For each of 9 crystals of the WC type, the table lists the mean nearest-neighbour distance, density and lattice parameter c. These are computed values, obtained with AM05 as implemented in ABINIT 10.8.3.

```
crystal  mean nearest-neighbour distance (Å)  density (g/cm³)  c (Å)
NbAl                                    2.85              5.9   4.60
TaAl                                    2.84             10.3   4.59
TiAl                                    2.83              3.8   4.61
AlW                                     2.74             11.5   4.42
NbP                                     2.52              6.6   3.32
TaP                                     2.51             11.4   3.32
WP                                      2.44             12.6   3.19
MoP                                     2.43              7.5   3.17
BN                                      1.80              3.6   2.22
```

Crystals with a larger mean nearest-neighbour distance mostly have a larger lattice parameter c as well. Compare NbAl with TiAl. The mean nearest-neighbour distance of NbAl is larger (2.85 Å against 2.83 Å), while its lattice parameter c is smaller (4.60 Å against 4.61 Å), contrary to the tendency. The 4 crystals that contain aluminium have a mean lattice parameter c of 4.55 Å. For the others, the mean is 3.04 Å.